The numbers below are calculated, not measured: net spin moment per atom and formation energy for 11 crystals of three elements, obtained with PBE in VASP 6.6.1. Unlike the other columns, the mean atomic mass is simply worked out from the formula.

| crystal | net moment per atom (μB) | mean atomic mass (u) | formation energy (eV/atom) |
|---|---|---|---|
| CoSn2Pb (Cmce) | 0.00 | 125.9 | 0.11 |
| Mg8Ni4B (Fd-3m) | 0.00 | 33.8 | -0.20 |
| MnFeSb (P4/nmm) | 0.00 | 77.5 | 0.05 |
| CaCd3Ni2 (Cmcm) | 0.00 | 82.4 | -0.12 |
| In3Cd8Co (P6_3mc) | 0.01 | 108.6 | 0.10 |
| Co3IrSi4 (Pm) | 0.06 | 60.2 | -0.57 |
| VCrO3 (R-3) | 0.20 | 30.2 | -2.11 |
| TiCrC2 (Fd-3m) | 0.22 | 31.0 | -0.40 |
| Mn4GeP8 (I4_1/a) | 0.32 | 41.6 | -0.11 |
| LaCrAl4 (Pmma) | 0.39 | 49.8 | -0.26 |
| NaCoF3 (Cmcm) | 0.60 | 27.8 | -2.12 |

Formation energy and mean atomic mass broadly move in the same direction in this set: a higher formation energy tends to come with a higher mean atomic mass. For Mg8Ni4B and Co3IrSi4, the formation energy is -0.20 eV/atom and -0.57 eV/atom, and the mean atomic mass is 33.8 u and 60.2 u. Here the crystal with the higher formation energy has the lower mean atomic mass, against the tendency. The formation energy ranges from -2.12 eV/atom for NaCoF3 up to 0.11 eV/atom for CoSn2Pb.